# Calculated band gaps of crystals that contain antimony

I used ABINIT 10.8.3 with LDA to calculate the band gaps of 20 crystals that contain antimony. The table collects the results. The structures used here were relaxed beforehand with PBEsol. The mean atomic mass is listed for reference and follows from the formula alone.

```
crystal               band gap (eV)  mean atomic mass (u)
NaSbN2 (R-3m)                  1.57                    43
Li7SbO6 (R3)                   3.67                    19
Al3SbAs4 (P-43m)               0.00                    63
Mn2CoSb (F-43m)                0.00                    73
Ba2BiSbO6 (R-3)                1.83                    70
VFeSb (half-Heusler)           0.28                    76
CaYSbS (P4/mmm)                0.00                    71
AlSb2P3 (I-4m2)                0.00                    61
GaSb2AsP2 (I-4m2)              0.00                    75
Cs3Sb (Fm-3m)                  0.70                   130
In4SbAs3 (P3m1)                0.00                   101
Sr2AlSbO6 (Fm-3m)              2.13                    42
NaSbO3 (R-3)                   2.71                    39
CsK2Sb (Heusler)               0.91                    83
BaMg2Sb2 (P-3m1)               0.79                    86
Ca2SbCl (P3m1)                 1.21                    59
TaSbO5 (I4mm)                  1.78                    55
Ca2AlSbO6 (Fm-3m)              2.62                    32
PtSb2 (Pa-3)                   0.00                   146
AlGaSbP (Pmm2)                 0.18                    62
```

In mean atomic mass, Ba2BiSbO6 and CaYSbS are almost equal, at 70 u and 71 u. In band gap they are not, at 1.83 eV and 0.00 eV. Crystals with a higher mean atomic mass mostly have a smaller band gap. The tendency does not hold for CsK2Sb and AlSb2P3. The mean atomic mass of CsK2Sb is higher (83 u against 61 u), but its band gap (0.91 eV) is larger than that of AlSb2P3 (0.00 eV). A mean band gap of 2.46 eV is found for the 6 crystals that contain oxygen, against 0.40 eV for the remaining ones.